## Summary of minimum optical phonon frequency, longitudinal speed of sound and shear modulus for crystals of three elements

This memo covers 10 crystals of three elements. Their minimum optical phonon frequency, longitudinal speed of sound and shear modulus were calculated with UPET using PET-OMAD-S, and the results are tabulated below.

```
crystal   structure  min. optical phonon at Γ (cm⁻¹)  longitudinal speed of sound (km/s)  shear modulus (GPa)
HgZnTe2        P3m1                             24.4                                 3.0                 15.7
Ca2CdSb        Amm2                             67.1                                 3.9                 21.7
Ca2AsBr        R-3m                             65.8                                 4.0                 20.1
Cd3PbS4       Pm-3m                             45.8                                 4.1                 31.2
Mg4TlSb        R-3m                             58.4                                 4.1                 25.6
Nb6AlAs        Pm-3                             98.3                                 5.4                 64.3
Hf3WO8        P-4m2                             52.2                                 5.4                 95.5
HfTiN2          R3m                            133.1                                 6.0                 74.0
Ta3Nb5N8       Imm2                            106.0                                 7.0                177.2
Zr2Nb3N5       R-3m                            103.6                                 7.3                126.4
```

For longitudinal speed of sound, the extremes are Zr2Nb3N5 at 7.3 km/s and HgZnTe2 at 3.0 km/s, the former being the highest and the latter the lowest in the table. There is a general tendency for the shear modulus to be higher where the longitudinal speed of sound is higher. This does not hold for every pair. Ca2AsBr has the higher longitudinal speed of sound (4.0 km/s against 3.9 km/s for Ca2CdSb), yet its shear modulus is lower: 20.1 GPa against 21.7 GPa.